The values in the following table, the mean nearest-neighbour distance, formation energy and density of 15 crystals of space group P3m1, were obtained from r2SCAN calculations in the unnamed code. The mean atomic mass needs no calculation of the crystal, since it follows from the formula alone.

| crystal | mean nearest-neighbour distance (Å) | formation energy (eV/atom) | mean atomic mass (u) | density (g/cm³) |
|---|---|---|---|---|
| AlCuAgIr | 2.5688 | -0.1376 | 97.65 | 11.3 |
| In3Bi2P | 2.7390 | -0.0951 | 132.23 | 6.5 |
| MgNiCu | 2.5450 | 0.1535 | 48.85 | 6.2 |
| Si5Ge5Sn2 | 2.4236 | 0.0816 | 61.75 | 4.4 |
| HfTaNbC3 | 2.2487 | -0.8846 | 81.40 | 11.7 |
| KErZnH6 | 1.9088 | -0.2738 | 30.87 | 5.0 |
| TiTa2VC2 | 2.1276 | -0.6503 | 80.79 | 10.4 |
| BSbP2 | 2.1655 | 0.2203 | 48.63 | 4.0 |
| HfTaNb2N4 | 2.2077 | -1.4091 | 75.16 | 11.5 |
| Zn5CdSe2S4 | 2.3626 | -0.9019 | 60.46 | 4.7 |
| Si5SnC6 | 1.8956 | -0.0739 | 27.60 | 4.1 |
| Ti2Ta2CN | 2.1377 | -0.9995 | 80.61 | 10.2 |
| In2AuPd2 | 2.6859 | -0.4545 | 127.89 | 11.0 |
| Hg2TeSe | 2.7223 | -0.2054 | 151.94 | 7.8 |
| Al3Ga2InAs6 | 2.4733 | -0.5089 | 65.40 | 4.6 |

Among these crystals, Si5SnC6 has the smallest mean nearest-neighbour distance, 1.8956 Å, and In3Bi2P the largest, 2.7390 Å. The mean nearest-neighbour distance and the mean atomic mass largely go together: a larger mean nearest-neighbour distance usually comes with a higher mean atomic mass. Not every pair fits, however. Compared with TiTa2VC2, MgNiCu has the larger mean nearest-neighbour distance, 2.5450 Å against 2.1276 Å, and still its mean atomic mass of 48.85 u is lower than the 80.79 u of TiTa2VC2. Another counterexample follows from comparing Zn5CdSe2S4 with Ti2Ta2CN. Although the mean nearest-neighbour distance of Zn5CdSe2S4 is larger (2.3626 Å against 2.1377 Å), the mean atomic mass of Zn5CdSe2S4 is lower, with 60.46 u compared with 80.61 u for Ti2Ta2CN.